For 11 films that contain mercury, the table gives the surface energy, band gap and electron affinity as calculated with PBE in VASP 6.6.1.

| crystal | crystal structure | film | surface energy (J/m²) | band gap (eV) | electron affinity (eV) |
|---|---|---|---|---|---|
| HgSe(110) | zinc blende | 6.6 Å | 0.158 | 0.662 | 4.7 |
| HgSnCO(11-20) | R3m | 3.6 Å | 0.486 | 0.726 | 4.5 |
| HgZnTe2(11-20) | R3m | 11.3 Å | 0.142 | 0.802 | 4.3 |
| Na2HgO2(100) | I4/mmm | 6.9 Å | 0.508 | 0.875 | 2.3 |
| ZnCdHgTe3(010) | Cm | 9.2 Å | 0.165 | 1.117 | 4.1 |
| Cd2HgTe3(100) | I-4m2 | 7.1 Å | 0.185 | 1.121 | 4.0 |
| CdHgTeS(11-20) | P3m1 | 6.7 Å | 0.115 | 1.318 | 4.3 |
| ZnHg4S5(11-20) | R3m | 4.2 Å | 0.116 | 1.433 | 4.3 |
| CdHgTeSe(11-20) | R3m | 4.6 Å | 0.120 | 1.557 | 3.8 |
| ZnHgTeS(11-20) | R3m | 4.3 Å | 0.129 | 1.650 | 3.9 |
| Cs2HgO2(110) | I4/mmm | 9.6 Å | 0.104 | 2.103 | 1.5 |

In most cases, the crystal with the higher surface energy has the smaller band gap. Compared with HgSe(110), Na2HgO2(100) has a higher surface energy (0.508 J/m² against 0.158 J/m²) but a larger band gap (0.875 eV against 0.662 eV), contrary to the trend. Another exception involves Cd2HgTe3(100) and HgZnTe2(11-20). The surface energy of Cd2HgTe3(100) is higher, at 0.185 J/m² compared with 0.142 J/m², but its band gap of 1.121 eV is larger than the 0.802 eV of HgZnTe2(11-20). The largest band gap belongs to Cs2HgO2(110), with 2.103 eV. At the other end, the band gap of HgSe(110) is smallest, with 0.662 eV.